## Calculated values: ionisation energy and minimum direct gap of films with (11-20) faces

For 6 films with (11-20) faces, the table gives the ionisation energy and minimum direct gap as calculated with PBE in GPAW. The calculations use structures previously relaxed with PBEsol.

| crystal | crystal structure | film | ionisation energy (eV) | minimum direct gap (eV) |
|---|---|---|---|---|
| Cd2Si2SbP3(11-20) | – | 8 Å, Sb at the surface | 4.8 | 0.60 |
| Al2InP3(11-20) | P3m1 | 5.9 Å | 5.4 | 0.60 |
| SnPbTeSe(11-20) | R3m | 4.4 Å | 4.6 | 1.17 |
| CdHgSeS(11-20) | R3m | 6.4 Å | 5.5 | 1.19 |
| BaPbS2(11-20) | R-3m | 8.7 Å | 3.9 | 2.18 |
| Si(11-20) | P6_3/mmc | 5.7 Å, H-capped | 5.2 | 2.39 |

The data show no clear connection between the ionisation energy and the minimum direct gap.